**Volume per atom, minimum optical phonon frequency and bulk modulus for a set of crystals of space group Imm2**

For 10 crystals of space group Imm2, the volume per atom, minimum optical phonon frequency and bulk modulus were calculated with PET-OMat-S using UPET 0.3.1 and are given below.

| crystal | volume per atom (Å³) | min. optical phonon at Γ (cm⁻¹) | bulk modulus (GPa) |
|---|---|---|---|
| CoNiRuSi6 | 13.8 | 116 | 163.2 |
| NiPtRuSi6 | 14.9 | 85 | 151.7 |
| Al2GaIn2P5 | 22.9 | 62 | 71.1 |
| GePb3C2 | 23.3 | 47 | 60.0 |
| Al2GaIn2As5 | 25.8 | 49 | 57.4 |
| GaIn2SbP2 | 27.4 | 60 | 53.3 |
| In3SbAsP | 30.7 | 41 | 46.2 |
| Al2GaIn2Sb5 | 32.5 | 38 | 42.4 |
| Ga2InSb3 | 32.1 | 44 | 41.4 |
| In2AuSb3 | 34.3 | 31 | 40.2 |

As a rule, crystals whose volume per atom is larger have a lower bulk modulus. The tendency is not followed by Al2GaIn2Sb5 and Ga2InSb3. Although the volume per atom of Al2GaIn2Sb5 is larger (32.5 Å³ against 32.1 Å³), its bulk modulus is higher than that of Ga2InSb3 (42.4 GPa against 41.4 GPa). For the 7 crystals that contain indium, the mean volume per atom amounts to 29.4 Å³. For all others it is 17.3 Å³. Values of volume per atom extend from 13.8 Å³, calculated for CoNiRuSi6, up to 34.3 Å³, calculated for In2AuSb3. The volume per atom increases at every step of the series Al2GaIn2P5 22.9 Å³, Al2GaIn2As5 25.8 Å³, Al2GaIn2Sb5 32.5 Å³, in which a single element moves down its group.